## Crystals of space group I4/mmm and their density of states near the Fermi level and Fermi velocity

For 10 crystals of space group I4/mmm, the table gives the density of states near the Fermi level and Fermi velocity. The calculations used PBE as implemented in GPAW 26.7.0. Before these calculations, the structures were relaxed with r2SCAN. The mean atomic mass needs no calculation. It follows from the formula.

```
crystal	mean atomic mass (u)	DOS within 0.2 eV of the Fermi level (states/eV per atom)	mean Fermi velocity (×10⁵ m/s)
CsS2	65.7	1.49	1.9
Zr2Zn	82.6	1.09	3.2
IrRe3	187.7	0.75	5.7
CsN2	53.6	0.66	3.6
Zr2Ag	96.8	0.63	4.0
Zr2Cu	82.0	0.61	4.0
Zr2Au	126.5	0.53	4.2
LaGe2	94.7	0.45	6.6
TiAl3	32.2	0.43	4.6
LaC2	54.3	0.35	7.1
```

Of all entries, CsS2 has the highest density of states near the Fermi level (1.49 states/eV per atom). LaC2 has the lowest (0.35 states/eV per atom). The Fermi velocity tends to be lower in crystals whose density of states near the Fermi level is higher. IrRe3 and Zr2Cu go against this tendency. The density of states near the Fermi level of IrRe3 is higher (0.75 states/eV per atom against 0.61 states/eV per atom), yet its Fermi velocity is higher (5.7 ×10⁵ m/s against 4.0 ×10⁵ m/s). Going down the group, the density of states near the Fermi level changes without a consistent direction: Zr2Cu 0.61 states/eV per atom, Zr2Ag 0.63 states/eV per atom, Zr2Au 0.53 states/eV per atom.